# Computed minimum direct gaps of selected crystals of three elements

Listed are 12 crystals of three elements with their minimum direct gaps, as calculated by HSE06@PBE in GPAW 26.7.0. All calculations were performed on structures relaxed with PBEsol. Unlike the other values, the mean atomic mass was not calculated but taken from the formula.

```
crystal  structure  mean atomic mass (u)  minimum direct gap (eV)
CsGeI3         R3m                   117                     1.05
ZrHfSe4     P4/nbm                    98                     1.24
ZnCd2S3      I-4m2                    64                     2.31
MgZnSe2      P-4m2                    62                     2.82
YNbO4       P2_1/c                    41                     4.12
ZnGeO3         R-3                    37                     4.48
Cs2NaI3      P-3m1                   112                     4.59
SrCa3O4       C2/m                    34                     5.66
LiTaO3         R3c                    47                     5.68
HfSi3O8       Fmm2                    33                     6.54
SrCaF4        R-3m                    34                     9.34
LiBF4        P-43m                    16                    11.56
```

Crystals with a higher mean atomic mass tend to have a smaller minimum direct gap, though not without exceptions. One departure from this is found for Cs2NaI3 compared with MgZnSe2. The mean atomic mass is higher for Cs2NaI3 (112 u against 62 u), but the minimum direct gap is larger (4.59 eV against 2.82 eV).

A further exception is found for LiTaO3 and ZnGeO3: LiTaO3 has the higher mean atomic mass (47 u against 37 u), yet its minimum direct gap is larger (5.68 eV against 4.48 eV). Of the crystals listed, LiBF4 has the largest minimum direct gap, at 11.56 eV, and CsGeI3 the smallest, at 1.05 eV.